**Calculated formation energy, mean nearest-neighbour distance and density of crystals of space group Cc**

Here we look at 18 crystals of space group Cc. Their formation energy, mean nearest-neighbour distance and density, as listed below, are results of calculations with PET-OMAD-S, performed in UPET. Unlike the other columns, the mean atomic mass does not come from the calculations but from the formula of each crystal.

```
crystal      mean atomic mass (u)  formation energy (eV/atom)  mean nearest-neighbour distance (Å)  density (g/cm³)
Sr2Hf2Pb2As                 145.9                       −0.45                               2.8685             8.81
Zn3CdHgTe5                  114.7                       −0.34                               2.6677             6.27
Pd4Ge2SnPb                  112.1                       −0.47                               2.5678            10.47
Ga2Te3                      104.4                       −0.27                               2.6018             5.69
PdPtSiGe                    100.6                       −0.61                               2.4574            10.88
ZnCd3HgSe5                   99.8                       −0.51                               2.5392             6.15
Zn4Te3S                      84.5                       −0.46                               2.4773             5.48
AlIn3As4                     83.9                       −0.25                               2.5446             5.20
Al2GaSb3                     81.5                       −0.12                               2.6521             4.68
AgHgAsS3                     79.9                       −0.15                               2.3486             6.17
Ga2TeSeS                     75.6                       −0.52                               2.3850             4.71
Ga3AlAs4                     67.0                       −0.34                               2.4512             4.88
AlIn2P3                      58.3                       −0.32                               2.4249             4.10
AlGaTeS2                     57.7                       −0.71                               2.3394             3.83
Cu2GeS3                      49.3                       −0.37                               2.2388             4.57
Ga2BP3                       40.5                       −0.32                               2.0992             4.03
Al2AsP                       40.0                       −0.50                               2.3904             3.07
Si3Ge                        39.2                        0.12                               2.3570             3.50
```

There is a general tendency for the mean atomic mass to be higher where the density is higher. The trend does not hold for PdPtSiGe and Zn3CdHgTe5. Although the density of PdPtSiGe is higher (10.88 g/cm³ compared with 6.27 g/cm³), its mean atomic mass of 100.6 u is lower than the 114.7 u of Zn3CdHgTe5.

Although the atoms of Zn3CdHgTe5 are heavier on average than those of PdPtSiGe, Zn3CdHgTe5 has the lower density. This follows from the volumes per atom, 30.4 Å³ for Zn3CdHgTe5 and 15.3 Å³ for PdPtSiGe. Density equals mean atomic mass divided by volume per atom, and here the larger volume outweighs the larger mass. Among these crystals, the density is highest for PdPtSiGe and lowest for Al2AsP, with values of 10.88 g/cm³ and 3.07 g/cm³ respectively.